### Calculated volume per atom, transverse speed of sound, formation energy and Poisson's ratio of crystals of three elements

For 14 crystals of three elements, the volume per atom, transverse speed of sound, formation energy and Poisson's ratio were calculated with MACE-MPA-0 using MACE, and the results are given below.

| crystal | structure | volume per atom (Å³) | transverse speed of sound (km/s) | formation energy (eV/atom) | Poisson's ratio |
|---|---|---|---|---|---|
| Mg4ZnO5 | I4/mmm | 9.77 | 4.939 | -2.55 | 0.2305 |
| Ti5SnN8 | R-3m | 11.30 | 3.975 | -1.06 | 0.3346 |
| HfSi5N8 | Pm | 11.51 | 4.110 | -1.12 | 0.3371 |
| NbOsO4 | Cmmm | 11.64 | 2.223 | -1.79 | 0.4107 |
| Zr5VN6 | C2/m | 11.80 | 4.193 | -1.60 | 0.2782 |
| HfVNi6 | P-6m2 | 12.07 | 2.850 | -0.34 | 0.3135 |
| Nb2Mo4N3 | C2/m | 12.72 | 2.807 | -0.47 | 0.3809 |
| TaNb3N4 | P3m1 | 12.87 | 2.244 | -0.79 | 0.4112 |
| Ru6WMo | P-6m2 | 14.48 | 3.569 | -0.07 | 0.2855 |
| Ta2VMn | P2/m | 15.34 | 2.501 | 0.04 | 0.3391 |
| Hf2VRh | I4_1/amd | 17.61 | 2.149 | -0.44 | 0.3174 |
| InAg7O4 | C2/m | 19.02 | 0.483 | -0.23 | 0.4811 |
| SrPdPt4 | P-6m2 | 19.08 | 2.040 | -0.53 | 0.3249 |
| GeSnS4 | P222_1 | 27.30 | 1.903 | -0.32 | 0.2313 |

The transverse speed of sound ranges from 0.483 km/s for InAg7O4 to 4.939 km/s for Mg4ZnO5. Most crystals with a higher transverse speed of sound show a smaller volume per atom, although the pattern is not strict. Ru6WMo has a higher transverse speed of sound than NbOsO4 (3.569 km/s against 2.223 km/s), yet its volume per atom is larger: 14.48 Å³ against 11.64 Å³.